## Electron affinity and band gap for a set of films that contain indium

For 18 films that contain indium, the electron affinity and band gap given below were obtained from PBE calculations carried out in VASP.

```
crystal,crystal structure,film,electron affinity (eV),band gap (eV)
Ga4InAs5(100),Imm2,8.3 Å,3.912,1.036
Ga2InSb2As(11-20),P3m1,8.8 Å,3.953,0.739
GaInSe3(11-20),R3c,3.4 Å,5.369,0.616
GaInS3(11-20),R3c,9.7 Å,5.455,1.014
In4BiSbP2(11-20),–,"9 Å, Bi at the surface",3.803,0.798
In5Sb3As2(100),I-4m2,9.2 Å,4.053,0.564
Sc4InN5(100),I4/m,14.4 Å,2.760,1.118
InAs(11-20),wurtzite,8.7 Å,4.086,1.000
LiInSe2(010),Pna2_1,8.6 Å,4.160,1.857
In5Sb4As(100),I-4m2,7.0 Å,4.293,0.315
In4P3N(11-20),R3m,10.2 Å,4.599,0.524
In5Sb2As2P(11-20),R3m,8.9 Å,4.030,0.780
GaIn4As5(100),Imm2,4.3 Å,3.635,1.492
Ga2In3Sb2As3(11-20),R3m,6.6 Å,4.406,0.420
YSc2In2N5(110),I4mm,4.7 Å,3.530,0.176
In2CS(11-20),R3m,3.8 Å,4.170,1.013
AlIn4SbP4(010),Cm,6.3 Å,4.523,0.631
GaInP2(11-20),P3m1,6.1 Å,4.395,1.122
```

With 5.455 eV, GaInS3(11-20) has the largest electron affinity of all entries, whereas the electron affinity of Sc4InN5(100), 2.760 eV, is the smallest. The band gap shows no systematic dependence on the electron affinity for these crystals. LiInSe2(010) and In2CS(11-20) have nearly the same electron affinity (4.160 eV and 4.170 eV) but clearly different band gaps (1.857 eV and 1.013 eV).